### Comparing Grüneisen parameter, minimum optical phonon frequency, entropy at 298 K and heat capacity at 300 K across crystals of two elements

The table gives calculated values for 13 crystals of two elements. It shows the Grüneisen parameter, minimum optical phonon frequency, entropy at 298 K and heat capacity at 300 K. We used PBEsol in VASP 6.6.1 for all of them.

| crystal | structure | Grüneisen parameter at 300 K | min. optical phonon at Γ (cm⁻¹) | entropy at 298 K (J/(K·mol of atoms)) | isobaric heat capacity at 300 K (J/(K·mol of atoms)) |
|---|---|---|---|---|---|
| Mg2Ge | P4/nmm | 1.811 | 102.6 | 33.43 | 24.4 |
| SiSn | Imm2 | 0.489 | 61.9 | 32.20 | 22.5 |
| KBi2 | cubic Laves | 1.958 | 38.5 | 56.17 | 26.0 |
| InPd3 | I4/mmm | 2.404 | 138.0 | 38.02 | 25.0 |
| YSi | Cmcm | 1.389 | 151.1 | 27.98 | 23.3 |
| Si7Sn | Amm2 | 0.426 | 56.1 | 22.70 | 20.7 |
| VMo | Cmmm | 1.595 | 236.1 | 26.38 | 23.5 |
| NbAl | Cmmm | 1.552 | 171.1 | 26.18 | 23.0 |
| SiO2 | Pa-3 | 1.453 | 321.5 | 8.52 | 14.6 |
| TaMo2 | Fmmm | 1.615 | 131.4 | 30.45 | 23.9 |
| V2Ga | I4/mmm | 1.451 | 216.5 | 27.04 | 23.6 |
| IrRu3 | Cu3Au type | 2.513 | 124.0 | 31.40 | 24.6 |
| AuSb2 | Pa-3 | 1.502 | 39.9 | 44.74 | 24.9 |

In most cases, a higher entropy at 298 K goes with a higher heat capacity at 300 K. There may be exceptions. SiSn does not fit the trend when compared with V2Ga. It has the higher entropy at 298 K of the two (32.20 J/(K·mol of atoms) and 27.04 J/(K·mol of atoms)). However, its heat capacity at 300 K is lower (22.5 J/(K·mol of atoms) and 23.6 J/(K·mol of atoms)). KBi2 has the highest heat capacity at 300 K in the table, at 26.0 J/(K·mol of atoms). SiO2 has the lowest heat capacity at 300 K, at 14.6 J/(K·mol of atoms). The mean heat capacity at 300 K is 20.3 J/(K·mol of atoms) for the 4 crystals that contain silicon. It is 24.3 J/(K·mol of atoms) for the other crystals.